# Computed Poisson's ratio, Fermi velocity and basal-plane Drude plasma energy for a set of crystals of space group P-3m1

This table shows the Poisson's ratio, Fermi velocity and basal-plane Drude plasma energy of 13 crystals of space group P-3m1. None of the values is measured: all were calculated in the unnamed code with r2SCAN.

```
crystal  Poisson's ratio  mean Fermi velocity (×10⁵ m/s)  basal-plane Drude plasma energy (eV)
CuAuSn2             0.34                           11.83                                 8.282
CuAgSn2             0.33                           10.72                                 8.130
CuPdSn2             0.35                           10.67                                 7.883
In2CuAu             0.40                           10.33                                 8.418
PdPtSn2             0.36                            9.24                                 8.028
AlCu2Ag             0.34                            8.43                                 7.213
NiPdSn2             0.34                            7.75                                 7.808
AlCu2Pt             0.32                            6.38                                 7.415
Zr2BC               0.26                            5.31                                 3.871
Hf2CO               0.26                            3.69                                 2.717
Hf2PC               0.30                            3.62                                 3.736
TaVC2               0.24                            3.60                                 3.917
VWC2                0.24                            3.44                                 5.044
```

- On average, the Poisson's ratio is 0.26 for the 5 crystals that contain carbon and 0.35 for the rest.
- Crystals with a higher Fermi velocity tend to have a higher Poisson's ratio as well.
- We should not read too much into this tendency. For CuAuSn2 the Fermi velocity is 11.83 ×10⁵ m/s and for In2CuAu it is 10.33 ×10⁵ m/s, so CuAuSn2 has the higher Fermi velocity. Its Poisson's ratio, however, is lower, at 0.34 against 0.40.